## C-axis product of resistivity and mean free path, formation energy and c-axis Drude plasma energy across crystals that contain rhodium

What we had here were 8 crystals that contain rhodium, and for each of them we calculated the c-axis product of resistivity and mean free path, formation energy and c-axis Drude plasma energy with PBE, using VASP.

\begin{tabular}{lrrrr}
\hline
crystal & structure & c-axis product of resistivity and mean free path (×10⁻¹⁶ Ω m²) & formation energy (eV/atom) & c-axis Drude plasma energy (eV) \\
\hline
Al2CuRh & P4/mmm & 7.74 & -0.6433 & 6.92 \\
PtRhRu2 & P4mm & 6.87 & -0.0030 & 6.64 \\
Al4CuRh & I422 & 12.32 & -0.4314 & 5.40 \\
TaAlCoRh & P4mm & 9.48 & -0.5837 & 5.35 \\
NiPt2Rh & P3m1 & 6.47 & 0.0386 & 5.30 \\
AlRh & CsCl type & 17.15 & -1.0805 & 4.84 \\
TaCo2Rh & P4/mmm & 9.54 & -0.3398 & 4.61 \\
LaRhSi3 & I4mm & 19.33 & -0.8421 & 3.76 \\
\hline
\end{tabular}

For formation energy, the range ran from -1.0805 eV/atom for AlRh up to 0.0386 eV/atom for NiPt2Rh. As a tendency rather than a strict rule, the crystals with the higher formation energies had the smaller c-axis products of resistivity and mean free path.

One exception was Al4CuRh against Al2CuRh. Al4CuRh had the higher formation energy (-0.4314 eV/atom against -0.6433 eV/atom), yet its c-axis product of resistivity and mean free path was larger, 12.32 ×10⁻¹⁶ Ω m² against 7.74 ×10⁻¹⁶ Ω m². We grouped together the 4 crystals that contain aluminium. Their formation energy averaged -0.6847 eV/atom, while the other crystals averaged -0.2866 eV/atom.